# Crystals of the Cu3Au type: calculated lattice parameter a and elastic constant C12

This table gives the lattice parameter a and elastic constant C12 for 17 crystals of the Cu3Au type. The values come from calculations with PBEsol, done in VASP 6.6.1. The column with the mean atomic mass is not a computed result. It is derived from the formula.

\begin{tabular}{lrrr}
\hline
crystal & a (Å) & C12 (GPa) & mean atomic mass (u) \\
\hline
HfIr3 & 3.92 & 238.0 & 189 \\
ZrHg3 & 4.37 & 91.8 & 173 \\
FePt3 & 3.86 & 211.7 & 160 \\
LiPt3 & 3.83 & 167.6 & 148 \\
PtRu3 & 3.80 & 231.0 & 125 \\
CeSn3 & 4.64 & 53.1 & 124 \\
HfRh3 & 3.89 & 195.3 & 122 \\
ZrRh3 & 3.90 & 184.0 & 100 \\
LuGa3 & 4.14 & 49.1 & 96 \\
NaIn3 & 4.62 & 27.0 & 92 \\
HfCo3 & 3.67 & 168.9 & 89 \\
Zn3Sb & 4.15 & 76.3 & 79 \\
Zn3Sn & 4.12 & 53.0 & 79 \\
Ti3Sn & 4.11 & 119.4 & 66 \\
Ti3Ag & 4.03 & 110.2 & 63 \\
Fe3Ni & 3.48 & 146.3 & 57 \\
Li3Hg & 4.09 & 22.9 & 55 \\
\hline
\end{tabular}

Crystals with a higher elastic constant C12 mostly have a smaller lattice parameter a. There are exceptions. HfIr3 does not fit the pattern when set beside Fe3Ni. Its elastic constant C12 is higher (238.0 GPa against 146.3 GPa). Its lattice parameter a is larger (3.92 Å against 3.48 Å).